The following table summarises effective hole mass and effective electron mass for 11 crystals of 5 elements. The values were computed in VASP at the PBE level. Mean atomic masses are given for reference and were obtained from the formulae, not from the calculations.

```
crystal         structure  hole mass (mₑ)  electron mass (mₑ)  mean atomic mass (u)
Zn3CdTeSe2S          Cmm2            0.21                 0.1                    78
Mg2Zn2TeSe2S      P-42_1m            0.42                 0.2                    62
Mg3Cd3Te2SeS3        P31m            0.46                 0.2                    70
Mg2Zn2TeSeS2           P1            0.44                 0.2                    56
Ba2ZnCdSe2O2           Pm            0.53                 0.3                    80
BaSrHfPbO6          F-43m            1.25                 0.3                    71
ZrHfSn2Pb4O12        Amm2            0.70                 0.4                    76
Na3LiNb2Sb2O12         R3            3.30                 0.5                    35
BaSrHfTiO6             Cm            1.39                 0.7                    55
ZrHfTiGeO8            I-4            2.15                 2.4                    43
LaTlCdMoO6          F-43m            1.26                 2.4                    65
```

Crystals with a larger effective hole mass tend to have a larger effective electron mass as well, though not without exceptions. An exception is seen for Na3LiNb2Sb2O12 and LaTlCdMoO6: Na3LiNb2Sb2O12 has the larger effective hole mass of the two (3.30 mₑ against 1.26 mₑ), yet its effective electron mass is smaller (0.5 mₑ against 2.4 mₑ). If the table is divided, the 5 crystals that contain selenium give a mean effective electron mass of 0.2 mₑ, and the others give 1.1 mₑ. BaSrHfPbO6 and LaTlCdMoO6 have nearly the same effective hole mass (1.25 mₑ and 1.26 mₑ) but clearly different values of the effective electron mass (0.3 mₑ and 2.4 mₑ).